Calculated elastic constant C11 and lattice parameter a of crystals of space group P3m1

The table below lists the elastic constant C11 and lattice parameter a of 7 crystals of space group P3m1, calculated with LDA in the unnamed code.

```
crystal,C11 (GPa),a (Å)
TiTaNbC3,616.7,3.096
Zn5CdO6,196.8,3.223
CaZnO2,147.3,3.454
Zn5CdSe6,104.2,3.971
LiFeSeS,104.0,3.509
Mg3Zn2CdSe6,82.2,4.090
Mg5CdSe6,74.0,4.186
```

- Start with the extremes: the elastic constant C11 is highest for TiTaNbC3, at 616.7 GPa, and lowest for Mg5CdSe6, at 74.0 GPa.
- There is a clear tendency in the table. Crystals whose lattice parameter a is larger usually have an elastic constant C11 that is lower.
- Not every pair follows this. For Zn5CdSe6 and LiFeSeS the lattice parameter a is 3.971 Å and 3.509 Å, and the elastic constant C11 is 104.2 GPa and 104.0 GPa, so Zn5CdSe6 has the larger lattice parameter a but the higher elastic constant C11.
- Averaged over the 4 crystals that contain selenium, the elastic constant C11 is 91.1 GPa. The remaining crystals average 320.3 GPa.